# Table of layer spacing and mean nearest-neighbour distance for sheets that contain tellurium

The following table gives layer spacing and mean nearest-neighbour distance for 7 sheets that contain tellurium, as calculated by SevenNet at the SevenNet-l3i5+D3(BJ) level.

\begin{tabular}{lrrr}
\hline
crystal & form & layer spacing (Å) & mean nearest-neighbour distance (Å) \\
\hline
Bi2TeSe2 & turned 180°, Se over Se & 10.958 & 2.944 \\
Bi2Te3 & parallel, Te over Bi & 10.637 & 3.094 \\
Sb2Te2Se & turned 180°, Te over Sb & 10.008 & 2.947 \\
Bi2Te2Se & 2 layers & 9.987 & 3.053 \\
Sb2TeSe2 & 2 layers & 9.534 & 2.907 \\
InTe & 3 layers & 8.790 & 2.830 \\
In4TeSeS2 & 2 layers & 8.623 & 2.595 \\
\hline
\end{tabular}

In most cases, the larger the mean nearest-neighbour distance, the larger the layer spacing. Bi2Te2Se departs from the tendency relative to Bi2TeSe2: mean nearest-neighbour distance 3.053 Å against 2.944 Å, layer spacing 9.987 Å against 10.958 Å. Its layer spacing is thus smaller although its mean nearest-neighbour distance is larger. Of all entries, Bi2Te3 has the largest mean nearest-neighbour distance, at 3.094 Å, and In4TeSeS2 the smallest, at 2.595 Å.